Below are the change in volume per atom and substitution energy of 9 point defects in crystals that contain indium. The values are results of LDA calculations carried out with Quantum ESPRESSO.

| crystal | crystal structure | defect | change in volume (%) | substitution energy (eV) |
|---|---|---|---|---|
| AlGaIn2As4 | R3m | Si-doped, cell of 32 atoms | 0.247 | 1.1 |
| GaIn5As3P3 | P3m1 | Sn-doped, cell of 48 atoms | 0.425 | 0.8 |
| GaIn5P6 | Pm | Zn-doped, cell of 24 atoms | -2.455 | 0.5 |
| Sc2AlInO6 | R3 | Ti-doped, cell of 40 atoms | 1.373 | 0.8 |
| Sc3In2N5 | Immm | Sn-doped, cell of 30 atoms | 0.678 | 5.6 |
| GaIn2AsP2 | P3m1 | Pb-doped, cell of 24 atoms | 3.610 | 1.5 |
| Sc2AlInN4 | P2/m | Sr-doped, −0.5% biaxial strain in the (001) plane, cell of 32 atoms | 1.649 | 5.8 |
| Sc3InN4 | Cmmm | Hg-doped, cell of 32 atoms | 0.670 | 3.2 |
| In | fcc | Hg-doped, cell of 27 atoms | -0.288 | 0.0 |

There is a tendency for the change in volume per atom to be larger in crystals whose substitution energy is higher. Sn-doped Sc3In2N5 has a higher substitution energy than Pb-doped GaIn2AsP2 (5.6 eV against 1.5 eV), but its change in volume per atom is smaller (0.678 % against 3.610 %). Hg-doped Sc3InN4 and Ti-doped Sc2AlInO6 form another exception. Although Hg-doped Sc3InN4 has a higher substitution energy than Ti-doped Sc2AlInO6 (3.2 eV and 0.8 eV), the change in volume per atom of Hg-doped Sc3InN4 (0.670 %) is smaller than that of Ti-doped Sc2AlInO6 (1.373 %). The 3 crystals that contain nitrogen have a mean substitution energy of 4.9 eV. For the others, the mean is 0.8 eV. The substitution energy ranges from 0.0 eV for Hg-doped In to 5.8 eV for Sr-doped Sc2AlInN4.